## Films with (100) faces and their ionisation energy, electron affinity and band gap

The table below lists the ionisation energy, electron affinity and band gap of 7 films with (100) faces, calculated with PBE0 in the unnamed plane-wave code. The structures themselves were relaxed with PBE, not with the method used for the values.

```json
[
  {"crystal": "MgCoO2(100)", "crystal structure": "Pmn2_1", "film": "9.8 Å", "ionisation energy (eV)": 6.1, "electron affinity (eV)": 2.370, "band gap (eV)": 3.72},
  {"crystal": "Y2ScInN4(100)", "crystal structure": "I4/mmm", "film": "7.2 Å", "ionisation energy (eV)": 4.3, "electron affinity (eV)": 2.541, "band gap (eV)": 1.78},
  {"crystal": "Sr2TiSnO6(100)", "crystal structure": "I4/m", "film": "11.3 Å", "ionisation energy (eV)": 7.6, "electron affinity (eV)": 2.741, "band gap (eV)": 4.90},
  {"crystal": "SrCaTi2O6(100)", "crystal structure": "I-42m", "film": "10.9 Å", "ionisation energy (eV)": 7.6, "electron affinity (eV)": 2.746, "band gap (eV)": 4.85},
  {"crystal": "YScInN3(100)", "crystal structure": "Imm2", "film": "10.0 Å", "ionisation energy (eV)": 4.6, "electron affinity (eV)": 3.143, "band gap (eV)": 1.45},
  {"crystal": "ScPO4(100)", "crystal structure": "I-4", "film": "14.3 Å", "ionisation energy (eV)": 8.3, "electron affinity (eV)": 3.215, "band gap (eV)": 5.13},
  {"crystal": "ZrTi3O8(100)", "crystal structure": "Cmmm", "film": "9.9 Å", "ionisation energy (eV)": 8.8, "electron affinity (eV)": 5.096, "band gap (eV)": 3.73}
]
```

Compare the electron affinity and ionisation energy columns: a larger electron affinity tends to go with a higher ionisation energy. Sr2TiSnO6(100) and YScInN3(100) break the rule: YScInN3(100) has a larger electron affinity (3.143 eV against 2.741 eV) and still a lower ionisation energy (4.6 eV against 7.6 eV).